**Volumes per atom of crystals of two elements**

We calculated the volumes per atom of 8 crystals of two elements with RPBE+D3(BJ), using GPAW, and collect the values below. The mean atomic mass listed here is derived from the formula rather than calculated.

| crystal | structure | volume per atom (Å³) | mean atomic mass (u) |
|---|---|---|---|
| BP | zinc blende | 10.63 | 20.89 |
| NiSi2 | fluorite | 11.81 | 38.29 |
| BAs | zinc blende | 12.39 | 42.87 |
| ZnSe | zinc blende | 20.89 | 72.18 |
| HgS | zinc blende | 24.16 | 116.33 |
| InAs | wurtzite | 25.62 | 94.87 |
| GaSb | zinc blende | 25.80 | 95.74 |
| CdSe | wurtzite | 26.13 | 95.69 |

In most pairs of crystals, the one with the higher mean atomic mass also has the larger volume per atom. Compare HgS and CdSe: the mean atomic mass is 116.33 u for HgS and 95.69 u for CdSe, while the volume per atom is 24.16 Å³ and 26.13 Å³. Against the tendency, the volume per atom of HgS is smaller. No crystal in the table exceeds the volume per atom of CdSe, and none falls below that of BP.